For 8 crystals of two elements, the minimum direct gaps were calculated with PBEsol0 in PySCF, and the results are collected in the table. The geometries come from an earlier relaxation with PBEsol. The mean atomic mass in the table is not a result of the calculations but follows directly from the chemical formula.

| crystal | structure | mean atomic mass (u) | minimum direct gap (eV) |
|---|---|---|---|
| PbSe | rock salt | 143 | 1.0 |
| LiI | rock salt | 67 | 6.0 |
| SiGe | zinc blende | 50 | 3.0 |
| SiC | zinc blende | 20 | 6.5 |
| LiBr | CsCl type | 43 | 5.6 |
| LiBr | rock salt | 43 | 6.9 |
| LiCl | rock salt | 21 | 8.5 |
| LiF | rock salt | 13 | 12.1 |

The minimum direct gap ranges from 1.0 eV for PbSe to 12.1 eV for LiF. There is a tendency for the mean atomic mass to be lower where the minimum direct gap is larger. The trend does not hold everywhere. Compared with SiGe, LiI has a larger minimum direct gap (6.0 eV against 3.0 eV), but its mean atomic mass is higher (67 u against 50 u).